Calculated net spin moment per atom, Fermi velocity and degree of spin polarisation near the Fermi level of crystals that contain palladium

Consider the 8 crystals that contain palladium in the table below, whose net spin moment per atom, Fermi velocity and degree of spin polarisation near the Fermi level have been obtained from LDA calculations run in VASP. The calculations were done on structures relaxed beforehand with a separate method, PBE. The mean atomic mass in the table is not a result of the calculations but follows directly from the formula.

```
crystal    structure  net moment per atom (μB)  mean atomic mass (u)  mean Fermi velocity (×10⁵ m/s)  degree of spin polarisation (%)
NiAgAuPd          Cm                      0.10                 117.5                            2.70                             51.8
Ni3Pd     Cu3Au type                      0.59                  70.6                            2.43                             76.5
CoNi2Pd        F-43m                      0.83                  70.7                            1.88                             74.8
FeCoPd2         Pmmm                      1.37                  81.9                            2.51                             72.4
MnCoPdPt        Pmm2                      1.51                 103.8                            2.43                             31.6
MnCoNiPd        Pmm2                      1.52                  69.7                            2.23                             37.9
MnFeNiPd        Pmmm                      1.77                  69.0                            2.66                             41.2
MnFeCoPd        P4mm                      1.96                  69.0                            1.81                             21.9
```

Broadly speaking, the crystals with a higher degree of spin polarisation near the Fermi level are those with a smaller net spin moment per atom, though the link is a tendency rather than a rule. CoNi2Pd and NiAgAuPd go against this tendency. CoNi2Pd has the higher degree of spin polarisation near the Fermi level (74.8 % against 51.8 %), yet its net spin moment per atom is larger: 0.83 μB against 0.10 μB. A second exception appears when MnFeNiPd is compared with MnCoPdPt. MnFeNiPd has the higher degree of spin polarisation near the Fermi level (41.2 % against 31.6 %), yet its net spin moment per atom of 1.77 μB is larger than the 1.51 μB found for MnCoPdPt. The degree of spin polarisation near the Fermi level is highest for Ni3Pd, at 76.5 %, and lowest for MnFeCoPd, at 21.9 %. Taking the 4 crystals that contain manganese as one group, we find a mean degree of spin polarisation near the Fermi level of 33.1 %, and for all other crystals 68.9 %. Calculations of this kind do not show whether all of these crystals can actually be made, and some of them exist only on paper.